**Table of band gap and mean nearest-neighbour distance for crystals that contain magnesium**

This table gives calculated band gap and mean nearest-neighbour distance for 9 crystals that contain magnesium. The method is rVV10, and the program is VASP.

```
crystal             band gap (eV)  mean nearest-neighbour distance (Å)
MgCl2 (P4/mmm)              2.080                                2.385
LuMg6Sc (P-6m2)             0.000                                3.164
MgC2 (rutile)               2.624                                1.555
MgO (P4/mmm)                1.540                                2.000
MgGe2SnO5 (P3m1)            0.000                                2.062
MgBeC4 (Cmmm)               2.102                                1.493
Mg3Sb2As2P2 (Cmm2)          0.000                                2.679
Mg2FeBr5Cl (P3m1)           0.000                                2.646
MgAl2Se4 (R-3m)             0.822                                2.432
```

There is a tendency for the band gap to be smaller in crystals whose mean nearest-neighbour distance is larger. Compare MgAl2Se4 with MgGe2SnO5: a larger mean nearest-neighbour distance for MgAl2Se4 (2.432 Å against 2.062 Å) comes with a larger band gap (0.822 eV against 0.000 eV). With almost equal mean nearest-neighbour distances (2.385 Å and 2.432 Å), MgCl2 and MgAl2Se4 still differ clearly in band gap, at 2.080 eV and 0.822 eV.